### Computed band gap and effective hole mass for crystals that contain boron

Using r2SCAN as implemented in Quantum ESPRESSO, we computed the band gap and effective hole mass of 6 crystals that contain boron. The table below summarizes these values. Before these calculations, the structures had been relaxed with PBEsol. The mean atomic mass in the table is not a calculated result, but follows directly from the chemical formula.

| crystal | band gap (eV) | mean atomic mass (u) | hole mass (mₑ) |
|---|---|---|---|
| YSc3B2N6 (Cm) | 2.443 | 27 | 1.512 |
| ScAlB2N4 (P3m1) | 2.321 | 19 | 0.819 |
| B4PN3 (P-43m) | 1.885 | 15 | 0.404 |
| B2CS (R3m) | 1.204 | 16 | 0.388 |
| B2PN (P3m1) | 0.515 | 17 | 0.303 |
| BP (zinc blende) | 1.402 | 21 | 0.260 |

The values of the band gap span from 0.515 eV, found for B2PN, to 2.443 eV, found for YSc3B2N6. The effective hole mass and the band gap largely move together, so a larger effective hole mass mostly comes with a larger band gap. An exception is B2CS: its effective hole mass is larger than that of BP (0.388 mₑ against 0.260 mₑ), yet its band gap is smaller (1.204 eV against 1.402 eV). The 3 crystals that contain phosphorus have a mean band gap of 1.267 eV, while the others average 1.989 eV.